Calculated surface energy, work function and density of states near the Fermi level for a set of films that contain palladium

This screening covered 6 films that contain palladium. Their surface energy, work function and density of states near the Fermi level were computed with rev-vdW-DF2 in CP2K and are collected in the table.

```
crystal	crystal structure	film	surface energy (J/m²)	work function (eV)	DOS within 0.2 eV of the Fermi level (states/eV per atom)
PdTeSe(11-20)	P3m1	5.9 Å	0.8	5.2	0.34
PdPtSi2(100)	Pmn2_1	8.8 Å	1.7	5.0	0.40
PdTe(10-10)	NiAs type	3.6 Å	0.6	4.9	0.64
PdSn(001)	Pnma	12.6 Å	1.1	4.4	0.49
HfPdBi(110)	I4mm	14.3 Å	1.2	4.2	0.67
BaPdAs(11-20)	P-6m2	6.5 Å	0.9	3.3	1.10
```

Crystals with a higher density of states near the Fermi level tend to have a smaller work function, though not without exceptions. Compare PdTe(10-10) and PdSn(001). The density of states near the Fermi level of PdTe(10-10) (0.64 states/eV per atom) is higher than that of PdSn(001) (0.49 states/eV per atom), but the work function of PdTe(10-10) (4.9 eV) is larger than that of PdSn(001) (4.4 eV). The largest work function in the table, 5.2 eV, is found for PdTeSe(11-20). At the other end, BaPdAs(11-20) has the smallest work function, 3.3 eV.